### Crystals that contain indium with their calculated volume per atom and density

The volume per atom and density of 7 crystals that contain indium are collected here. Each value is the result of a calculation with PET-OMAD-S in UPET 0.3.1.

```
crystal,structure,volume per atom (Å³),density (g/cm³)
YSc2In2N5,I4mm,12.415,6.40
In4Cu7Pd,P-3m1,14.725,9.50
ScGa2InN4,P4mm,10.794,6.83
In3SbP2,C222,28.175,5.19
GaInSb2,F-43m,31.581,5.63
In5Te3S2,I4/mmm,26.275,6.45
AlIn4SbAs3P,P1,27.508,5.21
```

Crystals with a higher density tend to have a smaller volume per atom. In4Cu7Pd and YSc2In2N5 go against this. Although In4Cu7Pd has the higher density of the two (9.50 g/cm³ and 6.40 g/cm³), its volume per atom of 14.725 Å³ is larger than the 12.415 Å³ of YSc2In2N5.

The higher density of In4Cu7Pd comes from the mass of its atoms. They average 84.2 u, compared with 47.8 u for YSc2In2N5, and this outweighs the larger volume per atom of In4Cu7Pd. Crystals that contain antimony, 3 in all, average 5.34 g/cm³ in density, against 7.29 g/cm³ for the rest.

Whether all of these crystals can be made is not answered by such calculations. Some exist only on paper.